# Table of crystals that contain selenium with computed density and mean nearest-neighbour distance

We computed density and mean nearest-neighbour distance with rev-vdW-DF2 in VASP for 11 crystals that contain selenium, and the table gives the results. The mean atomic mass in the table is not a calculated result: it follows directly from the chemical formula.

```
crystal      structure  density (g/cm³)  mean nearest-neighbour distance (Å)  mean atomic mass (u)
MnGeSeS         Pmn2_1            4.995                                 2.55                    60
Mo4Te6SeS           Pm            7.305                                 2.61                   105
BiSb3Te2Se4         Cm            6.478                                 2.89                   115
Hg3SnTeSe3        P4mm            8.713                                 2.86                   136
Ga2TeSe           P3m1            5.172                                 2.52                    87
Hf3Se5S             R3            7.276                                 2.61                   107
TiSnTe2Se2        P3m1            5.961                                 2.77                    97
GeSe2             Pa-3            5.064                                 2.56                    77
WSn3Te5Se3        P3m1            7.165                                 2.88                   118
SnSe            Cmc2_1            6.058                                 2.75                    99
TiPtSe4           P2/m            7.144                                 2.55                    93
```

The highest density in the table belongs to Hg3SnTeSe3 (8.713 g/cm³), the lowest to MnGeSeS (4.995 g/cm³). There is a clear tendency in the table for a higher density to come with a higher mean atomic mass.

Look at Mo4Te6SeS and BiSb3Te2Se4 to see that the rule is not strict: Mo4Te6SeS has a higher density (7.305 g/cm³ against 6.478 g/cm³), but a lower mean atomic mass (105 u against 115 u). BiSb3Te2Se4 is less dense than Mo4Te6SeS even though its atoms are heavier. The reason is that they take up more room, 29.4 Å³ per atom against 23.9 Å³.